### Minimum direct gap, ionisation energy and mean nearest-neighbour distance in films with (010) faces, calculated values

Below are 17 films with (010) faces. For each, the table gives minimum direct gap, ionisation energy and mean nearest-neighbour distance as calculated with PBE in VASP 6.6.1.

```
crystal           crystal structure    film  minimum direct gap (eV)  ionisation energy (eV)  mean nearest-neighbour distance (Å)
Pb6Se5S(010)                   C2/m  19.7 Å                     0.35                   4.543                                2.967
GaAlSb2(010)                     Cm   8.8 Å                     1.12                   4.697                                2.683
Zn2Hg3Te4Se(010)                 Cm   4.5 Å                     1.54                   5.263                                2.606
Sn2TeS3(010)                   Imm2   8.0 Å                     0.53                   5.700                                2.593
Al2InBi2As(010)                  Cm   4.5 Å                     1.23                   4.762                                2.587
ZnCd2SeS2(010)                 Imm2   8.3 Å                     1.48                   5.750                                2.453
AlGaTlP3(010)                  Imm2   8.0 Å                     1.13                   5.172                                2.406
AlGaInP3(010)                    Cm   6.0 Å                     0.92                   5.465                                2.391
AlGa4P5(010)                   Imm2   9.7 Å                     1.57                   5.447                                2.363
HfTiS4(010)                      Pc   6.2 Å                     1.28                   6.611                                2.357
Al2Ga2AsP3(010)                  Cm   7.8 Å                     1.87                   5.588                                2.357
AlGa2InP4(010)                   Cm   4.0 Å                     2.11                   5.660                                2.336
Zn3HgS4(010)                     Cm   5.9 Å                     2.08                   6.073                                2.326
In3AsPN(010)                     Cm   6.1 Å                     0.88                   5.048                                2.306
NbBiO4(010)                    P2/c   5.7 Å                     3.02                   7.188                                1.959
MgZnO2(010)                  Pmc2_1  11.4 Å                     2.09                   6.317                                1.940
AlGa2N3(010)                   Imm2   9.5 Å                     2.11                   5.836                                1.897
```

There is a tendency here. Crystals with a larger minimum direct gap usually have a smaller mean nearest-neighbour distance. Compare Zn2Hg3Te4Se(010) with In3AsPN(010). Zn2Hg3Te4Se(010) has the larger minimum direct gap (1.54 eV against 0.88 eV), but its mean nearest-neighbour distance is larger (2.606 Å against 2.306 Å). For mean nearest-neighbour distance, the top value is 2.967 Å, for Pb6Se5S(010). The bottom value is 1.897 Å, for AlGa2N3(010).